Calculations with r2SCAN in the unnamed plane-wave code were made for 6 rhenium vacancies, and the density of states near the Fermi level, maximum shift of a host atom and defect formation energy obtained from them are listed below.

\begin{tabular}{lrrrrr}
\hline
crystal & crystal structure & defect & DOS within 0.4 eV of the Fermi level (states/eV per atom) & max. shift of a host atom (Å) & defect formation energy (eV) \\
\hline
Re & hcp & Re vacancy, cell of 47 atoms & 0.83 & 0.05 & 3.47 \\
HfRe2 & P6\_3/mmc & Re vacancy (site 1 of 2), cell of 35 atoms & 0.78 & 0.08 & 3.45 \\
TaRe & Cmmm & Re vacancy, cell of 31 atoms & 0.49 & 0.05 & 3.39 \\
Re7B3 & P6\_3mc & Re vacancy (site 1 of 3), cell of 39 atoms & 0.47 & 0.14 & 1.46 \\
Re2C & P6\_3/mmc & Re vacancy, cell of 23 atoms & 0.36 & 0.12 & 4.54 \\
ZrReSi & P-62m & Re vacancy, cell of 26 atoms & 0.35 & 0.12 & 2.40 \\
\hline
\end{tabular}

The values of the density of states near the Fermi level spanned the range between the Re vacancy in ZrReSi, with 0.35 states/eV per atom, and the Re vacancy in Re, with 0.83 states/eV per atom. The density of states near the Fermi level and the maximum shift of a host atom largely ran against each other: a higher density of states near the Fermi level usually came with a smaller maximum shift of a host atom. This did not hold for the Re vacancy in Re7B3 and the Re vacancy in ZrReSi. The density of states near the Fermi level of the Re vacancy in Re7B3 was higher (0.47 states/eV per atom against 0.35 states/eV per atom), while its maximum shift of a host atom was larger (0.14 Å against 0.12 Å). Each defect was neutral, and its energy was taken relative to the pure elements with which atoms were exchanged.